Table of formation energy, bulk modulus and transverse speed of sound: crystals that contain tungsten

We calculated the formation energy, bulk modulus and transverse speed of sound of 12 crystals that contain tungsten with PET-MAD-S 1.6 in UPET and give the results in the table.

| crystal | formation energy (eV/atom) | bulk modulus (GPa) | transverse speed of sound (km/s) |
|---|---|---|---|
| WC (wurtzite) | 0.424 | 261 | 1.692 |
| ReW7 (P-4m2) | 0.100 | 251 | 2.574 |
| AlW7 (P2/m) | 0.014 | 226 | 2.647 |
| W4Mo3 (Fmm2) | -0.002 | 210 | 2.730 |
| Nb3W2 (Fmmm) | -0.021 | 150 | 2.149 |
| TaW (Imma) | -0.084 | 183 | 1.979 |
| WMoC (P2_12_12) | -0.102 | 294 | 2.940 |
| VWSi3Ge (Cm) | -0.245 | 181 | 4.338 |
| VWC2 (P-6m2) | -0.255 | 255 | 3.125 |
| WMo2Si6 (C222) | -0.364 | 187 | 4.288 |
| WMo3Si8 (Immm) | -0.427 | 193 | 4.971 |
| TiWN2 (Pmm2) | -1.201 | 285 | 4.473 |

The formation energy and the transverse speed of sound tend to run against each other. A higher formation energy usually comes with a lower transverse speed of sound. One case against the tendency: AlW7 has a formation energy of 0.014 eV/atom and TaW one of -0.084 eV/atom, but the transverse speed of sound of AlW7 (2.647 km/s) is higher than that of TaW (1.979 km/s). Of the crystals in the table, WMo3Si8 has the highest transverse speed of sound, 4.971 km/s, and WC the lowest, 1.692 km/s. Split by whether they contain silicon, the crystals give mean transverse speeds of sound of 4.532 km/s (the 3 that do) and 2.701 km/s (the rest).